UPET was used to calculate the mean nearest-neighbour distance and surface energy of 12 films with (110) faces with PET-MAD-S 1.6+D3(BJ), and the results were entered in the table.

| crystal | crystal structure | film | mean nearest-neighbour distance (Å) | surface energy (J/m²) |
|---|---|---|---|---|
| TaP(110) | I4_1md | 4.7 Å | 2.4840 | 2.560 |
| InAlN2(110) | I-42d | 6.6 Å | 1.8923 | 2.151 |
| Sc3Al2N5(110) | I4/mmm | 4.3 Å | 2.0354 | 1.558 |
| Ba2MgSO6(110) | Fm-3m | 11.0 Å | 1.9339 | 1.484 |
| Sc2InN3(110) | I4/mmm | 4.5 Å | 2.1720 | 1.431 |
| LaVO4(110) | I4_1/amd | 10.5 Å | 1.8243 | 0.922 |
| GaAs(110) | zinc blende | 16.0 Å | 2.4325 | 0.826 |
| Ga2AsP(110) | Pmc2_1 | 6.9 Å | 2.3252 | 0.802 |
| AlSb(110) | zinc blende | 19.8 Å | 2.6545 | 0.771 |
| KCl(110) | rock salt | 9.0 Å | 3.0447 | 0.385 |
| SrCaSbI(110) | P4/mmm | 16.5 Å | 3.1652 | 0.381 |
| CuI(110) | zinc blende | 10.6 Å | 2.5506 | 0.303 |

No crystal in the table exceeded SrCaSbI(110) in mean nearest-neighbour distance, which came to 3.1652 Å, and none fell below LaVO4(110), at 1.8243 Å. The table showed a tendency for crystals of larger mean nearest-neighbour distance to have a lower surface energy. Compared with LaVO4(110), TaP(110) had a larger mean nearest-neighbour distance, 2.4840 Å against 1.8243 Å, but a higher surface energy, 2.560 J/m² against 0.922 J/m², contrary to the tendency.